VASP was used with PBE for all entries. The table holds band gap and electron affinity. It covers 10 films with (100) faces that contain phosphorus.

| crystal | crystal structure | film | band gap (eV) | electron affinity (eV) |
|---|---|---|---|---|
| Al5As4P(100) | Imm2 | 4.0 Å | 2.03 | 3.67 |
| In5SbAs2P2(100) | Imm2 | 8.7 Å | 0.93 | 4.02 |
| GaIn2As2P(100) | I-4m2 | 8.4 Å | 0.90 | 4.06 |
| Ga3Sb2P(100) | I-4m2 | 4.2 Å | 0.59 | 4.11 |
| In3SbAsP(100) | – | 9 Å, As at the surface | 0.57 | 4.12 |
| Al5As2P3(100) | – | 8 Å, As at the surface | 1.35 | 4.24 |
| Al3Sb2P(100) | I-4m2 | 10.6 Å | 0.41 | 4.40 |
| GaIn2AsP2(100) | Imm2 | 6.2 Å | 0.64 | 4.54 |
| Ga5SbP4(100) | Imm2 | 6.0 Å | 0.44 | 4.79 |
| Ga5As2P3(100) | I-4m2 | 5.9 Å | 0.36 | 4.81 |

The band gap tends to go against the electron affinity. Crystals whose electron affinity is larger mostly have a band gap that is smaller. Al5As2P3(100) and GaIn2As2P(100) break this trend. Al5As2P3(100) has the larger electron affinity of the two, 4.24 eV against 4.06 eV. Yet its band gap is larger: 1.35 eV against 0.90 eV. GaIn2AsP2(100) and In3SbAsP(100) break the tendency too. GaIn2AsP2(100) has the larger electron affinity, with 4.54 eV against 4.12 eV. Yet its band gap is larger. It is 0.64 eV, against 0.57 eV for In3SbAsP(100). Among these crystals, Ga5As2P3(100) has the largest electron affinity. Al5As4P(100) has the smallest one. Split the table into two groups. The 5 crystals that contain gallium have a mean electron affinity of 4.46 eV. The rest average 4.09 eV.